# Table of defect formation energy, density of states near the Fermi level and maximum shift of a host atom for molybdenum vacancies

The defect formation energy, density of states near the Fermi level and maximum shift of a host atom in this table rest on calculations with LDA in VASP and cover 8 molybdenum vacancies.

```
crystal  crystal structure                                      defect  defect formation energy (eV)  DOS within 0.4 eV of the Fermi level (states/eV per atom)  max. shift of a host atom (Å)
WMoN2                 Pmm2                Mo vacancy, cell of 31 atoms                        -0.921                                                      0.435                            0.1
W2MoN3               P-6m2                Mo vacancy, cell of 23 atoms                        -0.639                                                      0.442                            0.1
WMo3N4               P-6m2  Mo vacancy (site 2 of 2), cell of 31 atoms                         0.271                                                      0.378                            0.1
Mo3Si                Pm-3n                Mo vacancy, cell of 31 atoms                         1.961                                                      0.510                            0.1
TaWMoP3               P3m1                Mo vacancy, cell of 23 atoms                         2.500                                                      0.388                            0.1
TiMoN2               P-3m1                Mo vacancy, cell of 35 atoms                         2.866                                                      0.406                            0.2
TiMo                  Cmmm                Mo vacancy, cell of 31 atoms                         2.998                                                      1.136                            0.1
HfMoCN                P3m1                Mo vacancy, cell of 35 atoms                         5.513                                                      0.386                            0.7
```

In most pairs of crystals, the one with the larger maximum shift of a host atom also has the higher defect formation energy. The Mo vacancy in TiMoN2 runs against this trend. Its maximum shift of a host atom is larger than that of the Mo vacancy in TiMo (0.2 Å against 0.1 Å), yet its defect formation energy is lower (2.866 eV against 2.998 eV). The mean defect formation energy is 0.303 eV for the 4 crystals that contain tungsten and 3.335 eV for all other entries.

Each defect is neutral, and its energy counts atoms as exchanged with the pure elements.